# Calculated lattice parameter a and density of states near the Fermi level of crystals of space group I4/mmm that contain germanium

The table that follows reports the lattice parameter a and density of states near the Fermi level of 7 crystals of space group I4/mmm that contain germanium, each calculated with SCAN in VASP 6.6.1.

| crystal | a (Å) | DOS within 0.2 eV of the Fermi level (states/eV per atom) |
|---|---|---|
| SrPd2Ge2 | 4.39 | 0.507 |
| TaNiGe2 | 3.75 | 0.780 |
| LaPd2Ge2 | 4.37 | 0.510 |
| YCo2Ge2 | 3.91 | 0.451 |
| LaCo2Ge2 | 4.00 | 0.610 |
| CaGe2 | 4.23 | 0.465 |
| CaPd2Ge2 | 4.30 | 0.482 |

Sorting the crystals by density of states near the Fermi level brings no visible order to their lattice parameter a. The mean lattice parameter a is 4.35 Å among the 3 crystals that contain palladium and 3.97 Å among the rest. Of all the entries, SrPd2Ge2 reaches the largest lattice parameter a, 4.39 Å, whereas TaNiGe2 shows the smallest, 3.75 Å.